# Results for point defects in crystals that contain strontium: maximum shift of a host atom and defect formation energy

The table lists the maximum shift of a host atom and defect formation energy of 19 point defects in crystals that contain strontium, as calculated with PBEsol in VASP.

| crystal | crystal structure | defect | max. shift of a host atom (Å) | defect formation energy (eV) |
|---|---|---|---|---|
| SrTiNi2Sb2 | R3m | Sr vacancy, cell of 23 atoms | 0.06 | 2.68 |
| NaSr2ClO6 | Fm-3m | Na vacancy, cell of 39 atoms | 0.07 | 2.77 |
| SrTiO3 | cubic perovskite | Sr vacancy, cell of 39 atoms | 0.08 | 8.72 |
| SrAg2 | Imma | Ag vacancy, cell of 23 atoms | 0.11 | 0.37 |
| Sr2TiNbO6 | P4/mmm | O vacancy (next to 1 Nb and 1 Ti), cell of 29 atoms | 0.14 | 6.35 |
| SrAl2Si2 | P-3m1 | Si-on-Al antisite, cell of 30 atoms | 0.16 | 0.49 |
| SrLaCuO4 | I4mm | O vacancy (next to 1 Cu and 1 La), cell of 34 atoms | 0.18 | 2.43 |
| Sr2Li2TeC | Pmn2_1 | Li vacancy (11-fold site), cell of 23 atoms | 0.25 | 1.18 |
| BaSr2Ti3O9 | P4/mmm | O vacancy (site 1 of 4), cell of 29 atoms | 0.26 | 5.47 |
| BaSrSi4 | P2/m | Si vacancy (site 1 of 2), cell of 23 atoms | 0.34 | 0.97 |
| SrLa2P2Cl2 | Cc | P interstitial, cell of 29 atoms | 0.42 | 1.30 |
| Sr5Si2Se | P4/mmm | Se-on-Si antisite, cell of 32 atoms | 0.42 | −3.46 |
| SrCu2Sb2 | P4/nmm | Sb vacancy (5-fold site), cell of 29 atoms | 0.46 | 2.69 |
| SrLiTiH6 | F-43m | Ti vacancy, cell of 35 atoms | 0.52 | 4.50 |
| SrCaTi2O6 | I-42m | Li interstitial, cell of 41 atoms | 0.54 | 0.80 |
| SrMg2CS | P3m1 | S interstitial, cell of 31 atoms | 0.61 | −0.37 |
| SrAu2O4 | I4_1/a | Au interstitial, cell of 29 atoms | 0.75 | 4.90 |
| Sr2TaAlO6 | Fm-3m | Sr-on-Al antisite, cell of 40 atoms | 0.81 | 7.51 |
| SrCaPBr | P4/mmm | Br interstitial, cell of 33 atoms | 2.87 | −0.76 |

No clear connection between the maximum shift of a host atom and the defect formation energy can be seen among these crystals.